I ran rSCAN calculations in VASP for 13 crystals of space group P3m1, and the table gives their densities of states near the Fermi level. Before these calculations, I relaxed the crystal structures with rev-vdW-DF2. I did not calculate the mean atomic mass. It comes directly from the chemical formula.

| crystal | mean atomic mass (u) | DOS within 0.2 eV of the Fermi level (states/eV per atom) |
|---|---|---|
| Si4SnPbC4 | 48.63 | 0.16 |
| VWTe3Se | 116.09 | 0.19 |
| WSnS4 | 71.80 | 0.22 |
| GaGe2SbTe5 | 108.30 | 0.25 |
| WSnSe4 | 103.07 | 0.26 |
| HfWSe4 | 113.04 | 0.28 |
| Hf2TeSe2S | 112.43 | 0.28 |
| ScInGe2Te5 | 104.78 | 0.37 |
| Ta2Si3GeC4 | 56.68 | 0.43 |
| Sn2TeSe2S | 92.50 | 0.45 |
| ReWTe3Se | 138.64 | 0.49 |
| WSnTe4 | 135.49 | 0.55 |
| CoNiPI | 68.88 | 0.67 |

In this table, the density of states near the Fermi level and the mean atomic mass show no clear relation. Along WSnS4 0.22 states/eV per atom, WSnSe4 0.26 states/eV per atom, WSnTe4 0.55 states/eV per atom, where one element moves down its group, the density of states near the Fermi level rises step by step.